## Comparison of crystals that contain nickel by Poisson's ratio, Young's modulus, mean nearest-neighbour distance and density

Here you will find 11 crystals that contain nickel with their Poisson's ratio, Young's modulus, mean nearest-neighbour distance and density, each value calculated using PET-OMat-S as implemented in UPET 0.3.1.

| crystal | structure | Poisson's ratio | Young's modulus (GPa) | mean nearest-neighbour distance (Å) | density (g/cm³) |
|---|---|---|---|---|---|
| NiB | Cmcm | 0.3202 | 278.49 | 1.9514 | 7.191 |
| Ni2Mo | P6_3/mmc | 0.3037 | 272.75 | 2.4497 | 9.707 |
| Fe2Co3NiO8 | R-3m | 0.2921 | 211.98 | 1.9357 | 5.643 |
| MnFe2Ni4Pt | Pmm2 | 0.2918 | 193.37 | 2.5175 | 10.260 |
| CoNi2Pd | P-6m2 | 0.3303 | 192.13 | 2.4853 | 9.688 |
| TiAlNi2 | Heusler | 0.3340 | 162.92 | 2.5489 | 6.260 |
| Al4CoNiRh2 | P4/mmm | 0.3503 | 156.84 | 2.5419 | 7.005 |
| Fe4Ni | I4/mmm | 0.3291 | 146.55 | 2.4615 | 8.102 |
| Ni3RuSi8 | C2/m | 0.3804 | 113.37 | 2.3608 | 5.041 |
| TaNiIr2Si4 | Pm | 0.4264 | 72.73 | 2.3711 | 10.741 |
| CoNiTe2 | R-3m | 0.3988 | 52.22 | 2.6284 | 8.376 |

Crystals with a higher Young's modulus tend to have a lower Poisson's ratio, though the trend has exceptions. Compare NiB with MnFe2Ni4Pt. The Young's modulus is 278.49 GPa for NiB and 193.37 GPa for MnFe2Ni4Pt, so NiB has the higher Young's modulus. Even so, its Poisson's ratio is higher: 0.3202 against 0.2918. These results do not show that every listed crystal can be made. Several may exist only on paper.